Calculated values for crystals that contain strontium: band gap, elastic constant C33, elastic constant C11 and elastic constant C12

For 9 crystals that contain strontium, the band gap, elastic constant C33, elastic constant C11 and elastic constant C12 were computed with the unnamed code using PBE. The values are collected in the table below.

| crystal | structure | band gap (eV) | C33 (GPa) | C11 (GPa) | C12 (GPa) |
|---|---|---|---|---|---|
| Sr2SnSbP2 | P4mm | 0.0 | 106.3 | 68.67 | 44 |
| Sr6GaN5 | P6_3/mcm | 0.3 | 126.4 | 113.51 | 45 |
| SrCa2F6 | I4/mmm | 6.9 | 142.2 | 114.97 | 61 |
| Sr3LiTaO6 | R-3c | 3.9 | 174.9 | 163.60 | 74 |
| SrCaSn2O6 | P4/mmm | 1.2 | 284.9 | 283.29 | 78 |
| SrCaGe2O6 | P4/mmm | 0.2 | 286.3 | 283.85 | 102 |
| Ba2SrZr3O9 | P4/mmm | 3.2 | 297.1 | 296.98 | 78 |
| Sr2TiNbO6 | P4/mmm | 0.0 | 327.7 | 337.14 | 90 |
| SrHfO3 | P4/mbm | 3.7 | 346.4 | 244.69 | 86 |

Similar as they are in elastic constant C11 (113.51 GPa for Sr6GaN5, 114.97 GPa for SrCa2F6), these two crystals are far apart in band gap (0.3 eV and 6.9 eV). No clear relation between elastic constant C11 and band gap emerges from this table.